Table of volume per atom, Poisson's ratio and elastic constant C33 for crystals that contain arsenic

All values in the table were calculated with PET-OMat-S using UPET. They cover the volume per atom, Poisson's ratio and elastic constant C33 of 13 crystals that contain arsenic.

| crystal | structure | volume per atom (Å³) | Poisson's ratio | C33 (GPa) |
|---|---|---|---|---|
| RbSr3AsSe2 | P4/mmm | 37.7 | 0.2684 | 92.1 |
| In5SbAs3P | R3m | 30.3 | 0.2820 | 89.9 |
| In4As3P | I-42m | 28.8 | 0.2701 | 74.6 |
| CdSnAsP | R3m | 28.1 | 0.3648 | 79.1 |
| ZnSnAs2 | I-42d | 26.3 | 0.2699 | 75.9 |
| Al2InAsP2 | P3m1 | 23.5 | 0.2681 | 137.8 |
| Ga2InBAs4 | P3m1 | 22.6 | 0.2794 | 151.6 |
| Al5As3P2 | I-4m2 | 22.4 | 0.2579 | 110.8 |
| Hf3As2S3 | P-62m | 20.7 | 0.3310 | 142.2 |
| VPbAsN | P3m1 | 19.0 | 0.4418 | 91.5 |
| B5Sb3As2 | R3m | 16.6 | 0.1731 | 251.6 |
| AlGa2AsN2 | P3m1 | 15.0 | 0.2734 | 247.1 |
| GaB5As3P3 | P3m1 | 14.1 | 0.2139 | 270.1 |

RbSr3AsSe2 marks the upper end of the volume per atom range with 37.7 Å³, and GaB5As3P3 the lower end with 14.1 Å³. Across the table, the volume per atom largely falls as the elastic constant C33 rises. The trend does not hold for RbSr3AsSe2 compared with ZnSnAs2. With an elastic constant C33 of 92.1 GPa against 75.9 GPa, RbSr3AsSe2 still has the larger volume per atom, 37.7 Å³ against 26.3 Å³. In5SbAs3P and VPbAsN have nearly the same elastic constant C33 (89.9 GPa and 91.5 GPa) but clearly different volumes per atom (30.3 Å³ and 19.0 Å³).